The table lists 14 films with (100) faces that contain nickel with their density of states near the Fermi level, maximum atomic spin moment and work function, all calculated with PBE in SIESTA 5.4.2. These values rest on structures relaxed earlier with PBEsol.

```
crystal	crystal structure	film	DOS within 0.2 eV of the Fermi level (states/eV per atom)	max. spin moment of an atom (μB)	work function (eV)
Ni3PdPt(100)	–	7 Å, Pt at the surface	1.7	0.83	5.115
Ni2Cu(100)	I4/mmm	6.2 Å	1.5	0.68	4.139
CoNiPt(100)	P4/nmm	5.3 Å	1.4	1.91	4.989
Co2NiCu(100)	I4/mmm	6.9 Å	1.3	1.88	4.444
Co2Ni3Pd(100)	–	8 Å, Co at the surface	1.3	1.95	3.915
FeNi3(100)	Pmmn	4.0 Å	1.2	2.99	4.651
MnFeNi2(100)	I-4m2	3.5 Å	1.2	4.07	3.916
FeCo2Ni2(100)	C2/m	10.6 Å	1.1	2.75	4.241
FeNi2Pd2Pt(100)	C2	4.3 Å	1.1	3.16	5.015
CoNiCu(100)	I4mm	6.2 Å	1.1	1.91	4.212
Fe4Ni(100)	C2/m	5.7 Å	1.0	2.97	3.739
Fe3Co2Ni(100)	Cmmm	5.7 Å	1.0	3.01	4.479
TlFeNiS2(100)	I-4m2	3.7 Å	0.8	2.31	4.589
MnGaNi2(100)	I4/mmm	7.5 Å	0.7	3.97	4.226
```

As a tendency, the crystals with the larger maximum atomic spin moments are those with the lower densities of states near the Fermi level, with some exceptions. This does not hold for MnFeNi2(100) against TlFeNiS2(100). With 4.07 μB its maximum atomic spin moment is larger than the 2.31 μB of TlFeNiS2(100), but its density of states near the Fermi level is higher: 1.2 states/eV per atom compared with 0.8 states/eV per atom. Averaged over the 3 crystals that contain copper, the maximum atomic spin moment is 1.49 μB. Over the rest it is 2.72 μB. Of the crystals in the table, MnFeNi2(100) has the largest maximum atomic spin moment, 4.07 μB, and Ni2Cu(100) the smallest, 0.68 μB.